### Crystals of space group P3m1: Poisson's ratio and static permittivity

For 7 crystals of space group P3m1 I ran PBEsol calculations in Quantum ESPRESSO to get the Poisson's ratio and static permittivity. The values are in the table.

| crystal | Poisson's ratio | static relative permittivity |
|---|---|---|
| AlGa2N3 | 0.2624 | 9.7 |
| BeCdSeS | 0.3186 | 9.0 |
| SiSnC2 | 0.2186 | 12.0 |
| MgZn2SeS2 | 0.3377 | 8.6 |
| MgZnCdS3 | 0.3534 | 8.6 |
| Mg3Se2S | 0.3580 | 7.1 |
| TiSiC2 | 0.3110 | 19.7 |

Crystals with a higher Poisson's ratio mostly have a lower static permittivity, though not in every case. Compare TiSiC2 and AlGa2N3. The Poisson's ratio of TiSiC2 is higher (0.3110 against 0.2624), and still its static permittivity is higher (19.7 against 9.7). I split the table: the 4 crystals that contain sulfur average 0.3419 in Poisson's ratio, the remaining ones 0.2640.